Here we gather the calculated isotopically pure lattice thermal conductivity at 300 K and mean nearest-neighbour distance of 9 crystals that contain sulfur. Every value was obtained with r2SCAN using the unnamed code.

```
crystal             lattice thermal conductivity at 300 K, single isotopes (W/(m K))  mean nearest-neighbour distance (Å)
Cd6Te3Se2S (P3m1)                                                                  3                               2.6866
Cd2TeS (R3m)                                                                       5                               2.6206
Cd6SeS5 (P3m1)                                                                     8                               2.5562
HfS2 (Fd-3m)                                                                       5                               2.5493
Mg2CdSeS2 (Cmc2_1)                                                                 7                               2.4872
HfSnS4 (I-4)                                                                       1                               2.3994
MgZn3SeS3 (P3m1)                                                                  14                               2.3655
Zn2SO (Pmc2_1)                                                                    19                               2.0697
Zn8SO7 (P3m1)                                                                     21                               1.9925
```

Zn8SO7 stands out with an isotopically pure lattice thermal conductivity at 300 K of 21 W/(m K), the highest in the table, while the isotopically pure lattice thermal conductivity at 300 K of HfSnS4, at 1 W/(m K), is the lowest. The table suggests that the mean nearest-neighbour distance runs against the isotopically pure lattice thermal conductivity at 300 K, so that a higher isotopically pure lattice thermal conductivity at 300 K generally goes along with a smaller mean nearest-neighbour distance. Cd6SeS5 and HfSnS4 run against this tendency. Cd6SeS5 has the higher isotopically pure lattice thermal conductivity at 300 K (8 W/(m K) against 1 W/(m K)), while its mean nearest-neighbour distance of 2.5562 Å is larger than the 2.3994 Å of HfSnS4. Among the crystals in the table, 3 contain zinc. Their mean isotopically pure lattice thermal conductivity at 300 K is 18 W/(m K), whereas the mean for the others is 5 W/(m K).